**The minimum direct gap, volume per atom and formation energy of crystals that contain antimony**

With PBE in GPAW, the minimum direct gap, volume per atom and formation energy were calculated for 8 crystals that contain antimony. The results are listed in the table. Calculations of this kind do not show whether all of these crystals can be made. Some of them exist only on paper.

```
crystal       structure  minimum direct gap (eV)  volume per atom (Å³)  formation energy (eV/atom)
Na3Li3Sb2          P3m1                     0.93                 24.86                      −0.484
Ge2BiSbTeSe4         Cm                     0.30                 29.46                      −0.207
Ge2Sb2S5             Cm                     0.47                 24.98                      −0.221
BaCdSbF          P4/nmm                     0.31                 26.72                      −1.798
BiSbTe3              C2                     0.49                 35.66                      −0.068
Al2Ga2InSb5        Imm2                     0.19                 31.11                      −0.159
AlSb           wurtzite                     0.96                 30.05                      −0.171
AgSbF4             R-3m                     2.62                 15.75                      −1.785
```

When the crystals are compared, a larger volume per atom is usually matched by a higher formation energy. Against this tendency, the formation energy of BaCdSbF (−1.798 eV/atom) is lower than that of Na3Li3Sb2 (−0.484 eV/atom), although BaCdSbF has a larger volume per atom (26.72 Å³ against 24.86 Å³). At the top of the range in volume per atom stands BiSbTe3, with 35.66 Å³. At the bottom stands AgSbF4, with 15.75 Å³.